### Calculated mean nearest-neighbour distance, energy above the bulk and density of states near the Fermi level: sheets that contain tellurium

The following 13 sheets that contain tellurium are listed with their mean nearest-neighbour distance, energy above the bulk and density of states near the Fermi level, as calculated in the unnamed plane-wave code with PBE+D3(BJ).

```
crystal             form  mean nearest-neighbour distance (Å)  energy above the bulk (J/m²)  DOS within 0.2 eV of the Fermi level (states/eV per atom)
Ni2TeSe     single layer                               2.3989                          0.98                                                       1.40
Nb2TeS3         2 layers                               2.5127                          0.58                                                       0.76
TiTe2           5 layers                               2.7497                          0.69                                                       0.48
TiGePTe2    single layer                               2.6534                          0.57                                                       0.45
ZrTi2SnTe8      2 layers                               2.7906                          0.54                                                       0.42
ZrTiTe2N    single layer                               2.4767                          0.59                                                       0.41
BaZrTe6         2 layers                               3.0894                          0.55                                                       0.37
Mo4Te6SeS   single layer                               2.6237                          0.57                                                       0.33
In2Te3          3 layers                               2.9404                          0.54                                                       0.32
HfTe2           3 layers                               2.8751                          0.54                                                       0.28
Ti4TeSe3S4      3 layers                               2.4636                          0.56                                                       0.27
TiPtTeSe3       2 layers                               2.5112                          0.52                                                       0.24
HfTeS           3 layers                               2.6522                          0.45                                                       0.22
```

Density of states near the Fermi level and energy above the bulk tend to rise together: where density of states near the Fermi level is higher, energy above the bulk is mostly higher. The tendency does not hold for ZrTi2SnTe8 and Mo4Te6SeS. Although the density of states near the Fermi level of ZrTi2SnTe8 (0.42 states/eV per atom) is higher than that of Mo4Te6SeS (0.33 states/eV per atom), its energy above the bulk (0.54 J/m²) is lower than that of Mo4Te6SeS (0.57 J/m²). The energy above the bulk of Ni2TeSe, 0.98 J/m², is the highest in the table. That of HfTeS, 0.45 J/m², is the lowest.